### Bulk modulus and density of crystals of space group Cm

Calculations with SevenNet-0 in SevenNet were performed for 11 crystals of space group Cm, and the resulting bulk modulus and density are collected in the table below.

| crystal | bulk modulus (GPa) | density (g/cm³) |
|---|---|---|
| HfTa3Nb2N6 | 306.7 | 12.4 |
| MnFeNi | 291.9 | 8.8 |
| ZrHfTiNi3Sn3 | 120.8 | 8.4 |
| Sc2InBiO6 | 112.2 | 6.5 |
| Sc3Al2InN6 | 216.3 | 5.0 |
| K4AgAuBiSb | 13.8 | 4.6 |
| Sc3InO6 | 137.7 | 4.5 |
| V3MoO8 | 117.0 | 4.1 |
| Be4SiGe3As4P4 | 68.1 | 3.9 |
| Si7Ge3 | 78.0 | 3.2 |
| Al12Sb2AsP9 | 78.1 | 2.9 |

A higher density tends to go with a higher bulk modulus in this table. This does not hold for Sc2InBiO6 and Sc3InO6. The density of Sc2InBiO6 is higher (6.5 g/cm³ against 4.5 g/cm³), but its bulk modulus is lower (112.2 GPa against 137.7 GPa). The density ranges from 2.9 g/cm³ for Al12Sb2AsP9 to 12.4 g/cm³ for HfTa3Nb2N6.